# Calculated formation energy and mean nearest-neighbour distance of crystals that contain zirconium

I ran PBEsol calculations in VASP for 12 crystals that contain zirconium, and the table below gives the formation energy and mean nearest-neighbour distance that came out of them. The mean atomic mass follows from the formula of each crystal and is not one of the calculated results.

```
crystal,structure,formation energy (eV/atom),mean atomic mass (u),mean nearest-neighbour distance (Å)
ScZr3Hf4Si4Ge4,Cm,-0.8752,89.7,2.61
ZrHf4N5,I4/mmm,-1.9764,87.5,2.24
ZrTiSe4,Cmmm,-1.0815,75.8,2.55
ZrHf3S8,Pmmm,-1.3097,73.6,2.61
ZrSi2N4,Pm,-1.1440,29.1,1.79
ZrHfSiGe,Pm,-0.8809,92.6,2.62
Sr2ZrTaO6,P4/mmm,-3.1639,54.3,2.19
Sr2ZrHfO6,P4/mbm,-3.4555,54.1,2.17
ZrHf2TiNb2N6,C2,-1.7257,63.8,2.17
ZrHgCO,P3m1,-0.5398,80.0,2.04
CaSc2ZrO6,R32,-3.3510,31.7,2.03
CaZr4O8,R-3m,-3.1453,41.0,2.15
```

No crystal in the table has a mean nearest-neighbour distance above that of ZrHfSiGe, which is 2.62 Å, or below that of ZrSi2N4, which is 1.79 Å. The mean nearest-neighbour distance and the mean atomic mass broadly go together here, so that a larger mean nearest-neighbour distance usually comes with a higher mean atomic mass. Not every pair fits, though. Sr2ZrTaO6 has a mean nearest-neighbour distance of 2.19 Å and ZrHgCO one of 2.04 Å, so Sr2ZrTaO6 is the one with the larger mean nearest-neighbour distance, and still its mean atomic mass of 54.3 u is lower than the 80.0 u of ZrHgCO. Although the mean nearest-neighbour distance of ZrHgCO (2.04 Å) is close to that of CaSc2ZrO6 (2.03 Å), the two crystals are quite far apart in mean atomic mass, with 80.0 u against 31.7 u.